### A comparison of crystals that contain germanium by minimum direct gap and formation energy

For this report I calculated the minimum direct gap and formation energy of 11 crystals that contain germanium with r2SCAN, using GPAW, and the results are collected in the table. The mean atomic mass in the table is not a result of my calculations. It follows directly from the formula of each crystal.

```
crystal,minimum direct gap (eV),mean atomic mass (u),formation energy (eV/atom)
BaGaGeH (P3m1),0.51,70.2,-0.59
GeSnO4 (P321),2.96,42.6,-1.52
Ca2Ge (antifluorite),0.83,50.9,-0.71
Cs3AuGe4 (Pmmn),1.20,110.8,-0.35
Ge2SnC3 (P3m1),0.70,50.0,0.63
HfGe5Pb4 (I-4),0.36,137.0,0.26
Si5Ge11 (P3m1),0.43,58.7,0.03
KGe2Br5 (I4/mcm),2.44,73.0,-1.06
Sc2HfGeO7 (Cm),5.16,41.2,-3.21
Si7GeC8 (P3m1),3.72,22.8,-0.23
GeAs2Te2S2 (Cm),0.35,77.4,-0.01
```

When I compared the formation energy with the minimum direct gap, a higher formation energy was most of the time linked to a smaller minimum direct gap. For Ge2SnC3 and GeAs2Te2S2, the relation is reversed. The formation energy of Ge2SnC3 is higher (0.63 eV/atom against -0.01 eV/atom), but its minimum direct gap is larger (0.70 eV against 0.35 eV). Of all the crystals in the table, Ge2SnC3 has the highest formation energy (0.63 eV/atom) and Sc2HfGeO7 the lowest (-3.21 eV/atom).